## Calculated effective hole masses of crystals of space group Cm

The table lists the effective hole masses of 14 crystals of space group Cm, calculated with PBE in CP2K. The geometries come from an earlier relaxation with PBEsol. The mean atomic mass is not a calculated result but follows directly from the formula.

```
crystal	hole mass (mₑ)	mean atomic mass (u)
Al3GaAsP3	0.276	40
HfSiC2	1.137	58
Al2InP3	0.374	44
Al2InSb3	0.147	89
YSc3AlInN6	0.616	37
TaVO5	2.163	45
AlGa3O6	4.032	33
AlGaIn2O6	2.772	42
NbVMn2O7	1.200	33
Y3AlO6	2.682	39
Zn3CdO4	0.255	47
ZrSiC2	0.494	36
Al2InAs3	0.203	66
ScAlO3	3.220	24
```

As a rule, though not always, a higher mean atomic mass comes with a smaller effective hole mass. The tendency does not hold for HfSiC2 and Al3GaAsP3. Although HfSiC2 has a higher mean atomic mass (58 u, against 40 u for Al3GaAsP3), its effective hole mass of 1.137 mₑ is larger than the 0.276 mₑ of Al3GaAsP3.

Another exception is TaVO5, whose mean atomic mass of 45 u is higher than the 36 u of ZrSiC2, while its effective hole mass of 2.163 mₑ is nonetheless larger than that of ZrSiC2, which is 0.494 mₑ. Among the 7 crystals that contain oxygen, the effective hole mass averages 2.332 mₑ. Among the remaining crystals it averages 0.464 mₑ.

Calculations of this kind do not show whether all of these crystals can be made, and some exist only on paper.